Mean nearest-neighbour distance, formation energy and density of crystals that contain sodium

Listed here are 12 crystals that contain sodium together with their mean nearest-neighbour distance, formation energy and density, which were obtained from r2SCAN calculations in GPAW 26.7.0.

| crystal | mean nearest-neighbour distance (Å) | formation energy (eV/atom) | density (g/cm³) |
|---|---|---|---|
| K5NaSe3 (P-62m) | 3.0735 | -1.12 | 2.322 |
| NaLiSiH6 (F-43m) | 1.7240 | -0.13 | 1.248 |
| NaSbS2 (C2/m) | 2.5745 | -0.80 | 3.706 |
| Na2PtH6 (Fm-3m) | 1.8409 | -0.44 | 4.316 |
| NaSrCO3F (P-6m2) | 1.8046 | -2.49 | 2.941 |
| NaHS (P2_1/m) | 1.7694 | -0.83 | 1.839 |
| Na3InF6 (Fm-3m) | 2.2502 | -2.80 | 3.308 |
| Na2PtI6 (Fm-3m) | 2.9679 | -0.82 | 4.792 |
| NaMgF3 (Cmcm) | 2.0479 | -3.47 | 3.154 |
| NaReO4 (I4_1/a) | 1.8565 | -2.00 | 5.501 |
| NaCu4Se2S2 (P3m1) | 2.3672 | -0.43 | 5.077 |
| NaScF4 (R-3m) | 2.1237 | -3.81 | 3.308 |

Among these crystals, NaLiSiH6 has the highest formation energy, -0.13 eV/atom, and NaScF4 the lowest formation energy, -3.81 eV/atom. Comparing the density with the formation energy across the table reveals no systematic trend.